## Net spin moment per atom and surface energy computed for films that contain manganese

Below are calculated values of the net spin moment per atom and surface energy for 14 films that contain manganese, obtained with PBE in VASP 6.6.1.

| crystal | crystal structure | film | net moment per atom (μB) | surface energy (J/m²) |
|---|---|---|---|---|
| MnS(001) | rock salt | 5.1 Å | 2.37 | 0.3 |
| MnCdTe2(10-10) | P-3m1 | 3.7 Å | 1.16 | 0.3 |
| Sr2MnO4(001) | I4/mmm | 6.3 Å | 0.43 | 0.5 |
| MnCuAs(010) | Pnma | 5.5 Å | 1.13 | 0.8 |
| CaMnO3(100) | Pnma | 8.0 Å | 0.60 | 1.0 |
| ScMnAu4(010) | C2/m | 3.6 Å | 0.75 | 1.2 |
| MnCu5(001) | P2/m | 6.3 Å | 0.65 | 1.3 |
| MnAl2Cu(110) | P4/mmm | 4.0 Å | 0.83 | 1.5 |
| TaMnSi4(100) | C2/m | 11.7 Å | 0.20 | 1.5 |
| MnPt3(111) | Cu3Au type | 9.1 Å | 1.12 | 1.6 |
| MnGaNi2(100) | I4/mmm | 3.8 Å | 1.14 | 1.7 |
| MnAl2Ni(110) | P4/mmm | 5.9 Å | 0.74 | 1.8 |
| MnNi3(111) | Cu3Au type | 8.2 Å | 1.35 | 2.0 |
| Mn2AlB2(100) | Cmmm | 8.7 Å | 0.58 | 3.1 |

The surface energy does not follow the net spin moment per atom in any evident way here. A similar net spin moment per atom, 1.16 μB for MnCdTe2(10-10) and 1.14 μB for MnGaNi2(100), does not mean a similar surface energy here: the values are 0.3 J/m² and 1.7 J/m². The 3 crystals that contain aluminium have a mean surface energy of 2.1 J/m², compared with 1.1 J/m² for the others.